## Record of density of states near the Fermi level and work function for films with (11-20) faces

The table below lists the density of states near the Fermi level and work function of 9 films with (11-20) faces, all calculated with LDA in GPAW 26.7.0.

```
crystal          crystal structure    film  DOS within 0.2 eV of the Fermi level (states/eV per atom)  work function (eV)
Si2GeC(11-20)                  R3m  10.0 Å                                                        0.3               4.654
Nb2N(11-20)                  P-31m   5.2 Å                                                        0.9               3.875
ZnPd(11-20)                   R-3m   7.1 Å                                                        0.3               4.729
YTaC2(11-20)                  R-3m   6.5 Å                                                        0.2               3.316
PtTe2(11-20)             CdI2 type   8.1 Å                                                        0.6               5.056
TaNbN2(11-20)                P-6m2   8.8 Å                                                        0.5               4.519
TlPb(11-20)                   R-3m  10.3 Å                                                        0.4               4.028
V2CO(11-20)                   R-3m   8.7 Å                                                        0.7               4.284
ScCoTeSe(11-20)               P3m1   3.7 Å                                                        1.2               4.691
```

Across these crystals, the work function showed no clear dependence on the density of states near the Fermi level. Of the crystals in the table, PtTe2(11-20) had the largest work function (5.056 eV) and YTaC2(11-20) the smallest work function (3.316 eV).